We calculated maximum zone-centre phonon frequency without LO shift, density and elastic constant C11 for 12 crystals that contain silver with MACE-MPA-0 in MACE, and the results are collected in the table below.

<table>
<tr><th>crystal</th><th>max. phonon at Γ, no LO shift (cm⁻¹)</th><th>density (g/cm³)</th><th>C11 (GPa)</th></tr>
<tr><td>Sc2CuAgO4 (P-6m2)</td><td>698.8</td><td>4.93</td><td>192.6</td></tr>
<tr><td>Ag3P (ReO3 type)</td><td>334.5</td><td>5.29</td><td>126.2</td></tr>
<tr><td>Sr2AgIO6 (Fm-3m)</td><td>627.5</td><td>5.69</td><td>151.4</td></tr>
<tr><td>LaAgTeO (P3m1)</td><td>323.5</td><td>6.25</td><td>67.0</td></tr>
<tr><td>NbAg2OsO6 (R-3)</td><td>786.3</td><td>8.13</td><td>254.8</td></tr>
<tr><td>MnAg2Sn (Heusler)</td><td>131.9</td><td>8.62</td><td>63.6</td></tr>
<tr><td>Ag3Mo (Fm-3m)</td><td>153.0</td><td>9.81</td><td>91.7</td></tr>
<tr><td>AgMo3 (Pm-3n)</td><td>180.3</td><td>10.28</td><td>412.8</td></tr>
<tr><td>Ag3Rh3Sb2 (P4mm)</td><td>175.1</td><td>10.40</td><td>163.0</td></tr>
<tr><td>TiCuAgW (P4mm)</td><td>188.2</td><td>10.74</td><td>213.7</td></tr>
<tr><td>La2GaAgAu4 (R-3m)</td><td>111.1</td><td>11.20</td><td>68.9</td></tr>
<tr><td>AgW4 (I4/mmm)</td><td>159.3</td><td>17.12</td><td>310.4</td></tr>
</table>

Sorting by density mostly sorts by maximum zone-centre phonon frequency without LO shift in reverse: crystals with a higher density generally show a lower maximum zone-centre phonon frequency without LO shift. Compare TiCuAgW with MnAg2Sn: TiCuAgW has the higher density, 10.74 g/cm³ against 8.62 g/cm³, and still its maximum zone-centre phonon frequency without LO shift is higher, 188.2 cm⁻¹ against 131.9 cm⁻¹. Averaged over the 4 crystals that contain oxygen, the maximum zone-centre phonon frequency without LO shift is 609.0 cm⁻¹. The others average 179.2 cm⁻¹. Of all the crystals listed, NbAg2OsO6 has the highest maximum zone-centre phonon frequency without LO shift (786.3 cm⁻¹) and La2GaAgAu4 the lowest (111.1 cm⁻¹).